This table gives calculated values of the maximum atomic spin moment and distance to the site's neighbours for 16 point defects in crystals that contain nickel. The calculations used PBE and were carried out in VASP 6.6.1.

| crystal | crystal structure | defect | max. spin moment of an atom (μB) | mean distance to neighbours (Å) |
|---|---|---|---|---|
| Mn2Ni3Pd3 | P-4m2 | Cu-doped, cell of 32 atoms | 3.76 | 2.69 |
| MnNiCu2As2 | P2_1/m | 25% Sb | 3.45 | 2.72 |
| FeNi3 | Cu3Au type | Co-doped, cell of 32 atoms | 2.89 | 2.50 |
| FeNiPt | P3m1 | 11.1% Co, −1% biaxial strain in the (0001) plane | 2.83 | 2.61 |
| Fe5Ni4Pt | P2/m | 12.5% Cu | 2.71 | 2.58 |
| Co8Ni3Ir3 | P3m1 | 4.17% Fe | 2.64 | 2.54 |
| MnFe2Ni2 | I4mm | 10% Co | 2.37 | 2.46 |
| Ni3Ag3Sn2 | P-4m2 | 16.7% Fe | 2.35 | 2.71 |
| Co2Ni9Pt | P4/mmm | 11.1% Cu | 1.79 | 2.51 |
| KNiF3 | cubic perovskite | Au-doped, cell of 30 atoms | 1.56 | 2.29 |
| Al2NiCu | Cm | 25% Fe | 1.18 | 2.67 |
| NiMoSi | half-Heusler | 12.5% Co | 1.09 | 2.41 |
| NiPd | P-3m1 | 8.33% Cu | 0.78 | 2.68 |
| Ni4CuAgSn2 | R-3m | 6.25% Co, +1.6% biaxial strain in the (0001) plane | 0.64 | 2.81 |
| Al2CoNi | P4/mmm | Zn-doped, cell of 32 atoms | 0.55 | 2.56 |
| LaNi5 | P6/mmm | 16.7% Ba | 0.37 | 3.15 |

The largest maximum atomic spin moment in the table belongs to Cu-doped Mn2Ni3Pd3, with 3.76 μB. The smallest maximum atomic spin moment is that of LaNi5 with 16.7% Ba, with 0.37 μB. In the present set, the maximum atomic spin moment offers no clear indication of the distance to the site's neighbours. The 3 crystals that contain manganese have a mean maximum atomic spin moment of 3.19 μB, while the remaining crystals have a mean of 1.64 μB.